The table lists the density of states near the Fermi level and Fermi velocity of 9 crystals of space group Pmm2, calculated with LDA in SIESTA. These calculations start from structures relaxed with another method, PBEsol. The mean atomic mass requires no calculation beyond the formula itself.

| crystal | mean atomic mass (u) | DOS within 0.2 eV of the Fermi level (states/eV per atom) | mean Fermi velocity (×10⁵ m/s) |
|---|---|---|---|
| WMoN2 | 77 | 0.52 | 5.6 |
| NiIrSi2 | 77 | 0.28 | 5.5 |
| WMoC2 | 76 | 0.19 | 5.1 |
| NbMoN2 | 54 | 0.38 | 4.6 |
| CrMoN2 | 44 | 0.60 | 3.6 |
| VWC2 | 65 | 0.72 | 3.1 |
| MnFeNiPd | 69 | 0.98 | 2.8 |
| TiWC2 | 64 | 0.84 | 2.7 |
| Co2NiRh | 70 | 1.14 | 2.6 |

The highest Fermi velocity in the table belongs to WMoN2 (5.6 ×10⁵ m/s), the lowest to Co2NiRh (2.6 ×10⁵ m/s). The density of states near the Fermi level generally runs against the Fermi velocity: a higher Fermi velocity mostly comes with a lower density of states near the Fermi level. Against this tendency, WMoN2 combines a higher Fermi velocity than WMoC2 (5.6 ×10⁵ m/s against 5.1 ×10⁵ m/s) with a density of states near the Fermi level that is higher (0.52 states/eV per atom against 0.19 states/eV per atom). The mean Fermi velocity is 4.7 ×10⁵ m/s among the 4 crystals that contain molybdenum and 3.3 ×10⁵ m/s among the others.